The table lists the Poisson's ratio and elastic constant C12 of 8 crystals of four elements, calculated with PET-OMat-S in UPET 0.3.1.

```
crystal      structure  Poisson's ratio  C12 (GPa)
Sc2Pd3Ru3C2      P-4m2             0.38        131
TiPtRuSi2        I-4m2             0.34        154
TaAlW5Mo           R3m             0.34        190
Zn2HgTe2S         P3m1             0.33         29
Al2InAsN2        I-4m2             0.30         73
CeFeCoP2         I-4m2             0.29         80
Mg2Mn6CN        P4/mmm             0.24         50
ZnPb2Te2Se      I4/mmm             0.24         27
```

Across the table, the elastic constant C12 and the Poisson's ratio mostly increased together. One deviation concerned CeFeCoP2 and Zn2HgTe2S. Although CeFeCoP2 had the higher elastic constant C12, with 80 GPa against 29 GPa, its Poisson's ratio (0.29) was lower than that of Zn2HgTe2S (0.33).